The table below lists the change in volume per atom and maximum atomic spin moment of 10 phosphorus-doped crystals, calculated with r2SCAN in the unnamed plane-wave code.

| crystal | crystal structure | defect | change in volume (%) | max. spin moment of an atom (μB) |
|---|---|---|---|---|
| InHO2 | Pmn2_1 | P-doped, cell of 32 atoms | 7.1 | 0.2 |
| Mg2ZnO3 | P-3m1 | P-doped, cell of 54 atoms | 4.0 | 0.4 |
| CsIO3 | R3m | P-doped, cell of 45 atoms | 4.0 | 0.4 |
| Sr3Ti2O7 | I4/mmm | P-doped, cell of 48 atoms | 3.4 | 0.4 |
| Cd3SeS2 | I-4m2 | P-doped, cell of 30 atoms | −0.7 | 0.2 |
| SnO2 | I4_1/amd | P-doped, cell of 30 atoms | 4.0 | 0.5 |
| BiFeO3 | R3c | P-doped, cell of 40 atoms | 1.1 | 3.9 |
| Al2O3 | R-3c | P-doped, cell of 40 atoms | 5.0 | 0.3 |
| TaBiO4 | P-1 | P-doped, cell of 24 atoms | 5.5 | 0.5 |
| Sc2O3 | C2/m | P-doped, cell of 45 atoms | 3.0 | 0.4 |

In the present data, the change in volume per atom gives no reliable indication of the maximum atomic spin moment. The change in volume per atom is largest for P-doped InHO2 (7.1 %) and smallest for P-doped Cd3SeS2 (−0.7 %).